**A table of band gaps for crystals of space group P3m1**

The table below lists the band gaps of 11 crystals of space group P3m1, calculated with revPBE in PySCF 2.15.1. The crystal structures were relaxed beforehand with another method, r2SCAN. You can get the mean atomic mass from the formula alone, without any calculation of the crystal.

```
crystal	band gap (eV)	mean atomic mass (u)
ZnS	2.25	49
Al3AsP2	1.50	36
ZnSe	1.42	72
ZnTe	1.42	96
Ga3AsP2	1.23	58
MgPbTeSe	0.71	110
Zn4TeSe2S	0.50	72
In3AsP2	0.20	80
In2SbP	0.00	96
GeSn2Pb4C	0.00	144
GeSnPb2	0.00	151
```

Where the mean atomic mass is higher, the band gap is usually smaller. Not every pair follows this. For ZnTe and Zn4TeSe2S the mean atomic mass is 96 u and 72 u, and the band gap is 1.42 eV and 0.50 eV, so ZnTe has the higher mean atomic mass but the larger band gap. Take the 4 crystals that contain zinc. Their mean band gap is 1.40 eV, against 0.52 eV for the others. Band gaps from revPBE usually fall short of measured values.